Density, electronic permittivity and maximum zone-centre phonon frequency without LO shift for crystals that contain nitrogen

This table gives the density, electronic permittivity and maximum zone-centre phonon frequency without LO shift of 12 crystals that contain nitrogen. Every value was computed with PBEsol using Quantum ESPRESSO 7.5.

```
crystal,structure,density (g/cm³),electronic relative permittivity,"max. phonon at Γ, no LO shift (cm⁻¹)"
NaNF6,Fm-3m,2.1,1.92,697.4
RbN3,P4/mmm,2.8,2.54,2151.3
Li4NCl,R-3m,1.7,4.09,617.5
ZnCN2,R-3m,4.2,5.01,2084.4
Si5GeN8,F-43m,4.5,5.50,960.9
Al2GaInN4,Cm,5.1,5.63,717.8
Sc3AlN4,P-43m,3.4,6.35,626.3
YAl2InN4,P3m1,4.9,6.37,772.6
B4PN3,Cm,3.3,6.79,1080.4
ZrSiGe4N8,R3m,6.0,7.60,940.1
YInN2,I4_1/amd,7.1,9.35,494.3
ScInBN3,P3m1,6.1,11.14,719.0
```

Electronic permittivity and density tend to rise together here: where the electronic permittivity is higher, the density is usually higher too. For B4PN3 (electronic permittivity 6.79, density 3.3 g/cm³) and Si5GeN8 (electronic permittivity 5.50, density 4.5 g/cm³), the tendency fails: the higher electronic permittivity belongs to B4PN3, yet its density is lower. Values of electronic permittivity range from 1.92 for NaNF6 up to 11.14 for ScInBN3. These calculations leave open whether each crystal can be made. Some are known only on paper.